# Maximum gap near the Fermi level and defect formation energy of point defects in crystals that contain magnesium

The table lists maximum gap near the Fermi level and defect formation energy for 19 point defects in crystals that contain magnesium, calculated with PBE in GPAW.

```
crystal     crystal structure                                                                     defect  max. gap near the Fermi level (eV)  defect formation energy (eV)
MgZn4Cd3O8               P3m1                                  O vacancy (site 7 of 8), cell of 47 atoms                               0.321                           4.4
MgZn5O6                  P3m1                                  O vacancy (site 6 of 6), cell of 35 atoms                               0.568                           5.2
Mg2VBiO6                 Pnma                                                V vacancy, cell of 39 atoms                               0.631                          11.9
MgHgS2                  P-4m2                                          Mg interstitial, cell of 33 atoms                               0.873                           0.5
MgCd4Se5                  R3m                                 Se vacancy (site 1 of 5), cell of 29 atoms                               0.978                           2.9
MgCd2Te2Se               P3m1                                Te vacancy (next to 4 Cd), cell of 23 atoms                               1.112                           2.4
Mg2ZnCdO4              P4/mmm                        O vacancy (next to 4 Mg and 2 Zn), cell of 31 atoms                               1.392                           5.0
Mg2SeS                  F-43m                                                S vacancy, cell of 31 atoms                               1.474                           4.3
Mg3Zn2CdO6                 Cm                          Mg-on-Zn antisite (site 2 of 2), cell of 36 atoms                               1.510                          -2.4
MgCdSn2O6                  Cm                                  O vacancy (site 2 of 6), cell of 29 atoms                               1.596                           3.2
Mg4Si3SnN8                 C2                          Sn-on-Mg antisite (site 1 of 3), cell of 32 atoms                               1.602                           4.2
MgZnO2                 Pmn2_1                                        Zn-on-Mg antisite, cell of 32 atoms                               1.694                           2.4
MgZn4O5                    Cm                                  O vacancy (site 2 of 5), cell of 29 atoms                               1.735                           4.6
MgZn3S4                  P3m1                                  S vacancy (site 1 of 4), cell of 31 atoms                               1.834                           3.8
MgZnGe2O6              Pmc2_1                                               Mg vacancy, cell of 39 atoms                               1.983                           8.4
MgHfTa2O8                  C2                                 Ta vacancy (site 1 of 2), cell of 23 atoms                               2.879                          16.1
Mg2SiGeO6                  Cm                                           O interstitial, cell of 31 atoms                               3.303                           1.2
MgF2                 P4_2/mnm       F vacancy, +1.5% biaxial strain in the (001) plane, cell of 23 atoms                               4.746                           1.5
MgO                      R-3m  O interstitial, −2.4% biaxial strain in the (111) plane, cell of 33 atoms                               4.805                           8.4
```

Knowing the maximum gap near the Fermi level of an entry says little about its defect formation energy in this table. The maximum gap near the Fermi level is largest for the O interstitial in MgO at 4.805 eV and smallest for the O vacancy in MgZn4Cd3O8 at 0.321 eV.

The defects are neutral. Their energies are for atoms exchanged with the pure elements.